### Data for crystals that contain indium: calculated elastic constant C12, Young's modulus, elastic constant C13 and minimum optical phonon frequency

This table collects calculated elastic constant C12, Young's modulus, elastic constant C13 and minimum optical phonon frequency for 15 crystals that contain indium. The method throughout is PBE, and the program is CP2K.

| crystal | structure | C12 (GPa) | Young's modulus (GPa) | C13 (GPa) | min. optical phonon at Γ (cm⁻¹) |
|---|---|---|---|---|---|
| GaInP2 | P-4m2 | 25.16 | 98 | 48.62 | -85 |
| LiInSe | P4/mmm | 11.70 | 31 | 0.83 | -34 |
| GaInCu2O4 | P-3m1 | 76.77 | 109 | 93.41 | 25 |
| LuGaIn2O6 | P-6m2 | 145.71 | 145 | 92.91 | 32 |
| GaIn2Sb3 | P3m1 | 24.47 | 54 | 21.17 | 32 |
| GaIn2Sb2P | P3m1 | 29.03 | 62 | 23.90 | 40 |
| In2AsP | P3m1 | 38.56 | 69 | 27.74 | 45 |
| In4SbAs2P | I-42m | 36.22 | 63 | 36.49 | 48 |
| YAlIn2N4 | P3m1 | 89.02 | 119 | 88.73 | 60 |
| InSbAsN | P3m1 | 68.01 | 52 | 34.36 | 66 |
| GaInN2 | P-4m2 | 53.15 | 179 | 113.81 | 83 |
| ScInO3 | R3 | 107.29 | 159 | 68.29 | 116 |
| ScInN2 | P3m1 | 109.48 | 129 | 93.53 | 120 |
| ScAlInN3 | P3m1 | 126.17 | 290 | 84.89 | 126 |
| AlInO3 | R3c | 139.99 | 241 | 77.64 | 141 |

As a rule, crystals with a higher elastic constant C12 also have a higher Young's modulus, though the tendency is not strict. Compare InSbAsN with GaInP2: the elastic constant C12 of InSbAsN is higher (68.01 GPa against 25.16 GPa), while its Young's modulus is lower (52 GPa against 98 GPa). This runs against the tendency.

Where the table below lists a negative phonon frequency, read it as an imaginary frequency. The structure in that row is therefore not stable in this form.